Density of states near the Fermi level and change in volume per atom of point defects in crystals that contain molybdenum

The table lists the density of states near the Fermi level and change in volume per atom of 7 point defects in crystals that contain molybdenum, all calculated with PBEsol in VASP.

| crystal | crystal structure | defect | DOS within 0.4 eV of the Fermi level (states/eV per atom) | change in volume (%) |
|---|---|---|---|---|
| Al2Mo3C | P4_132 | N-doped, cell of 24 atoms | 0.687 | -0.38 |
| NbMo2 | CdI2 type | 11.1% Sn, +2.4% biaxial strain in the (0001) plane | 0.635 | 0.56 |
| MoSiC2 | P-4m2 | In-doped, cell of 32 atoms | 0.574 | 1.23 |
| VMo3N4 | P-3m1 | 6.25% F, −1% biaxial strain in the (0001) plane | 0.455 | 1.23 |
| CoMo3B3 | Cmcm | Pd-doped, cell of 42 atoms | 0.455 | 1.35 |
| Nb3Mo3N4 | P4mm | 12.5% C | 0.379 | 0.58 |
| NbMo3N4 | P-6m2 | W-doped, cell of 32 atoms | 0.361 | -0.40 |

The largest change in volume per atom belongs to Pd-doped CoMo3B3, at 1.35 %, and the smallest change in volume per atom to W-doped NbMo3N4, at -0.40 %. Plot change in volume per atom against density of states near the Fermi level for this set and you get a scatter without an obvious trend.